# Computed band gap, electron affinity and ionisation energy for films that contain fluorine

The band gap, electron affinity and ionisation energy reported here for 14 films that contain fluorine are calculated values. I obtained them with HSE06@PBE, as implemented in GPAW, and list them in the table. All calculations start from structures that I relaxed previously with PBEsol.

| crystal | crystal structure | film | band gap (eV) | electron affinity (eV) | ionisation energy (eV) |
|---|---|---|---|---|---|
| Li2HfF6(10-10) | P-31m | 8.6 Å | 9.687 | 0.91 | 10.6 |
| KSbF6(001) | Fm-3m | 13.6 Å | 7.738 | 3.73 | 11.5 |
| LuF3(10-10) | P-3m1 | 6.6 Å | 9.823 | 1.57 | 11.4 |
| Rb3Sr3Se2C3O7F3(11-20) | – | 8 Å, Se at the surface | 3.638 | 2.01 | 5.6 |
| RbSrCO3F(11-20) | – | 8 Å, O at the surface | 5.230 | 1.47 | 6.7 |
| Sn2IF3(110) | Cmcm | 4.1 Å | 3.556 | 2.57 | 6.1 |
| BaZnAsF(100) | P4/nmm | 8.4 Å | 1.699 | 2.32 | 4.0 |
| BaSrI2F2(010) | P2_1/m | 6.8 Å | 4.950 | 1.32 | 6.3 |
| SrF2(110) | fluorite | 8.2 Å | 7.566 | 0.82 | 8.4 |
| PbBrF(100) | P4/nmm | 6.2 Å | 3.513 | 3.00 | 6.5 |
| BaSrNF(11-20) | R3m | 7.7 Å | 1.501 | 1.33 | 2.8 |
| NaF(110) | rock salt | 16.4 Å | 6.985 | 1.09 | 8.1 |
| GaF3(10-10) | R-3c | 7.2 Å | 5.909 | 5.54 | 11.4 |
| CsBiF6(11-20) | R-3 | 8.0 Å | 5.573 | 5.98 | 11.5 |

On the whole, the ionisation energy rises with the band gap: where the band gap is larger, the ionisation energy is mostly higher too. This does not hold for Li2HfF6(10-10) and CsBiF6(11-20). Although Li2HfF6(10-10) has the larger band gap (9.687 eV against 5.573 eV), its ionisation energy (10.6 eV) is lower than that of CsBiF6(11-20) (11.5 eV). The mean ionisation energy is 4.4 eV among the 3 crystals that contain barium and 8.9 eV among those that do not.